# A table of mean nearest-neighbour distance and work function for films that contain gallium

This table shows the mean nearest-neighbour distance and work function of 10 films that contain gallium. None of the values is measured: all were calculated in GPAW 26.7.0 with PBE.

```
crystal          crystal structure                    film  mean nearest-neighbour distance (Å)  work function (eV)
GaCo(110)                CsCl type                  10.2 Å                                2.465               4.816
MnGaGe(100)                 P4/nmm                   7.9 Å                                2.505               4.534
Ga5Mo2(100)                 P4/mbm                  13.7 Å                                2.652               4.466
YGa2(11-20)                      –  8 Å, Ga at the surface                                2.729               4.284
Al3Ga(100)                  P2_1/m                  13.3 Å                                2.824               4.152
Ga3Co(100)                P4_2/mnm                  15.7 Å                                2.377               4.487
Ta2Ga3(100)                   P4/m                  16.0 Å                                2.702               4.194
Na3Ga2Hg(001)                    –  8 Å, Ga at the surface                                2.945               3.249
CaGa2(10-10)              P6_3/mmc                  15.7 Å                                2.832               4.398
CaZrGa2Pb2(010)               Amm2                   8.7 Å                                2.899               3.749
```

The work function ranges from 3.249 eV for Na3Ga2Hg(001) to 4.816 eV for GaCo(110). If we compare the work function with the mean nearest-neighbour distance, we see a general tendency for a larger work function to come with a smaller mean nearest-neighbour distance. An exception is CaGa2(10-10). Its work function (4.398 eV) is larger than that of Ta2Ga3(100) (4.194 eV), while its mean nearest-neighbour distance (2.832 Å) is larger than that of Ta2Ga3(100) (2.702 Å).